Young's modulus and density for crystals that contain tellurium

Here are Young's modulus and density for 14 crystals that contain tellurium. The calculations used Stillinger-Weber and were carried out in LAMMPS. The column of mean atomic mass comes from the chemical formula alone.

\begin{tabular}{lrrrr}
\hline
crystal & structure & Young's modulus (GPa) & density (g/cm³) & mean atomic mass (u) \\
\hline
Zn2CdHg7Te10 & P1 & 43 & 7.449 & 146 \\
Cd3Hg3Te5Se & Cm & 47 & 6.972 & 138 \\
Cd2Hg3Te3Se2 & Cm & 49 & 7.249 & 137 \\
Cd4Hg2Te5Se & P3m1 & 50 & 6.612 & 131 \\
Cd4HgTe5 & R3m & 49 & 6.306 & 129 \\
ZnCdHgTe3 & P3m1 & 48 & 6.614 & 127 \\
ZnCd3HgTe5 & P1 & 49 & 6.299 & 124 \\
Cd3HgTeSeS2 & Amm2 & 71 & 6.051 & 101 \\
Cd2TeS & Pmn2\_1 & 69 & 5.487 & 96 \\
Zn3Hg3TeS5 & P3m1 & 79 & 6.326 & 90 \\
Zn3CdTe2Se2 & P-4m2 & 67 & 5.611 & 90 \\
Zn4Te3S & Cc & 75 & 5.377 & 85 \\
Zn3HgTeS3 & Cm & 78 & 5.581 & 78 \\
Zn4TeSe2S & P-42m & 87 & 5.102 & 72 \\
\hline
\end{tabular}

The Young's modulus ranges from 43 GPa for Zn2CdHg7Te10 to 87 GPa for Zn4TeSe2S. A higher Young's modulus tends to go with a lower mean atomic mass. Compare Cd2Hg3Te3Se2 with ZnCdHgTe3. The Young's modulus of Cd2Hg3Te3Se2, 49 GPa, is higher than the 48 GPa of ZnCdHgTe3. The mean atomic mass of Cd2Hg3Te3Se2, 137 u, is higher than the 127 u of ZnCdHgTe3. This goes against the tendency. The mean Young's modulus is 76 GPa for the 6 crystals that contain sulfur. For the remaining crystals it is 50 GPa.